The table lists the work function and mean nearest-neighbour distance of 11 films that contain aluminium, calculated with PBEsol in VASP 6.6.1.

\begin{tabular}{lrrrr}
\hline
crystal & crystal structure & film & work function (eV) & mean nearest-neighbour distance (Å) \\
\hline
TaAlRu2(110) & P4/mmm & 4.4 Å & 4.732 & 2.555 \\
Al6In(100) & C2/m & 14.2 Å & 4.030 & 2.787 \\
AlAgAu(11-20) & R3m & 5.9 Å & 4.363 & 2.555 \\
NbAl2Ru3(010) & Cmmm & 6.4 Å & 4.694 & 2.607 \\
AlBAsN(010) & Cm & 3.9 Å & 4.258 & 1.669 \\
TiAlW(001) & Fmm2 & 20.9 Å & 4.527 & 2.660 \\
AlFe(110) & CsCl type & 10.1 Å & 4.643 & 2.446 \\
Ti2AlMo(110) & Heusler & 11.1 Å & 4.463 & 2.662 \\
Ti4Al2CN(10-10) & P-3m1 & 10.4 Å & 3.799 & 2.226 \\
TiNbAl2Ru(110) & I4mm & 8.7 Å & 4.316 & 2.585 \\
AlInP2(110) & – & 8 Å, Al at the surface & 5.068 & 2.477 \\
\hline
\end{tabular}

The work function and the mean nearest-neighbour distance show no systematic relation here. The mean nearest-neighbour distance ranges from 1.669 Å for AlBAsN(010) to 2.787 Å for Al6In(100).